UPET calculations with PET-OMAD-S gave the elastic constant C11 and Poisson's ratio of the 16 crystals that contain boron in the table.

```
crystal    structure  C11 (GPa)  Poisson's ratio
V2B        CdI2 type        337           0.3677
AlInB2N4         R3m        264           0.3656
AlIn4BP6        P3m1        101           0.3267
BSbAsP           R3m        183           0.3192
InBAs2           R3m         93           0.2979
Al3InBAs5        R3m        115           0.2882
CuBTe2         I-42d        119           0.2771
Ta6Si2B        P-62m        344           0.2763
GaBN2           P3m1        375           0.2742
HfB        rock salt        413           0.2485
GaB2SbAs2       P3m1        166           0.2423
GaB2SbP2        P3m1        193           0.2400
Ta3B2         P4/mbm        473           0.2280
SrHfB4C4        P4/m        515           0.2205
SrZrB4C4        P4/m        506           0.2100
MgSc3B8       P6/mmm        459           0.1244
```

- Of all entries, V2B reaches the highest Poisson's ratio, 0.3677, while MgSc3B8 has the lowest Poisson's ratio, 0.1244.
- On the whole, the Poisson's ratio is lower for crystals whose elastic constant C11 is higher.
- An exception: V2B has a higher elastic constant C11 than Al3InBAs5 (337 GPa against 115 GPa), yet its Poisson's ratio is higher (0.3677 against 0.2882).
- Compared with CuBTe2, AlInB2N4 too combines a higher elastic constant C11 (264 GPa against 119 GPa) with a higher Poisson's ratio (0.3656 against 0.2771).